## Computed density and volume per atom: crystals that contain phosphorus

The density and volume per atom of 13 crystals that contain phosphorus in this table come from PET-OMat-S+D3(BJ) calculations in UPET 0.3.1. Mean atomic mass is fixed by the formula, so it is not a result of these calculations.

| crystal | density (g/cm³) | volume per atom (Å³) | mean atomic mass (u) |
|---|---|---|---|
| GaInSbP (Cm) | 5.2 | 26.948 | 84.3 |
| In2AsP (F-43m) | 5.2 | 27.044 | 83.9 |
| Ga3As2P (P6_3mc) | 4.9 | 22.002 | 65.0 |
| Cd4AsPCl2 (P1) | 4.6 | 28.270 | 78.3 |
| Al3Ga3Sb3As2P (P31c) | 4.6 | 25.200 | 69.7 |
| Ga3B2P4N (R3m) | 4.1 | 14.804 | 36.9 |
| Al2GaAs2P (Imm2) | 3.8 | 21.899 | 50.8 |
| NiSi3P4 (I-42m) | 3.3 | 17.035 | 33.4 |
| Al4SbPS3 (P-6m2) | 3.2 | 20.386 | 39.6 |
| Al4GaP5 (Imm2) | 2.7 | 20.241 | 33.3 |
| BPS4 (I222) | 2.2 | 21.304 | 28.3 |
| AlBP2 (P-6m2) | 2.2 | 19.251 | 24.9 |
| LiMgP (half-Heusler) | 2.0 | 17.119 | 20.7 |

Of all crystals here, Cd4AsPCl2 has the largest volume per atom and Ga3B2P4N the smallest. Where the volume per atom is larger, the mean atomic mass is usually higher too.

An exception: BPS4 has a larger volume per atom than Ga3B2P4N (21.304 Å³ against 14.804 Å³), while its mean atomic mass is lower (28.3 u against 36.9 u). Split by whether they contain arsenic, the crystals give mean volume per atom values of 24.883 Å³ (5 crystals) and 19.636 Å³ (the rest).